This section reports the mean nearest-neighbour distance, band gap, surface energy and electron affinity of 14 films that contain phosphorus. The values were calculated with GPAW, using PBEsol.

| crystal | crystal structure | film | mean nearest-neighbour distance (Å) | band gap (eV) | surface energy (J/m²) | electron affinity (eV) |
|---|---|---|---|---|---|---|
| Ge2PNO(010) | Cc | 12.4 Å | 1.90 | 1.303 | 0.96 | 4.39 |
| BaP2C(10-10) | R-3m | 6.0 Å | 1.96 | 0.169 | 0.09 | 3.50 |
| ZnP2(001) | P4_32_12 | 4.6 Å | 2.22 | 1.480 | 0.62 | 3.58 |
| SiGeP2(010) | Cm | 6.9 Å | 2.25 | 0.303 | 0.71 | 4.70 |
| CsTlP2S6(100) | Imm2 | 10.6 Å | 2.29 | 1.620 | 0.10 | 4.12 |
| Al2AsP(100) | Pmn2_1 | 9.9 Å | 2.37 | 0.799 | 0.89 | 4.74 |
| Al2InP3(11-20) | P3m1 | 5.9 Å | 2.37 | 0.514 | 0.90 | 5.03 |
| Al3As2P(100) | I-4m2 | 5.9 Å | 2.40 | 0.241 | 0.92 | 5.19 |
| AlInP2(100) | P-4m2 | 14.0 Å | 2.42 | 0.870 | 0.82 | 4.47 |
| AlIn4SbP4(100) | I-4 | 9.3 Å | 2.49 | 0.881 | 0.81 | 3.69 |
| In3As2P(110) | C222_1 | 5.7 Å | 2.56 | 1.203 | 0.65 | 3.56 |
| Cd2PI(11-20) | P3m1 | 10.9 Å | 2.56 | 0.988 | 0.26 | 4.02 |
| In3SbAsP(010) | Imm2 | 4.4 Å | 2.58 | 0.968 | 0.45 | 3.85 |
| Ba5P4(100) | Pnma | 8.3 Å | 2.92 | 0.586 | 0.53 | 1.56 |

The surface energies roughly follow the electron affinities, with the higher surface energies found mostly among the crystals of larger electron affinity. Compare CsTlP2S6(100) and In3As2P(110): the electron affinity is larger for CsTlP2S6(100) (4.12 eV against 3.56 eV), whereas the surface energy of CsTlP2S6(100) is lower (0.10 J/m² against 0.65 J/m²). This does not follow the tendency. A further exception is found for Al2AsP(100) and Ge2PNO(010): Al2AsP(100) has the larger electron affinity (4.74 eV against 4.39 eV), yet its surface energy is lower than that of Ge2PNO(010) (0.89 J/m² against 0.96 J/m²).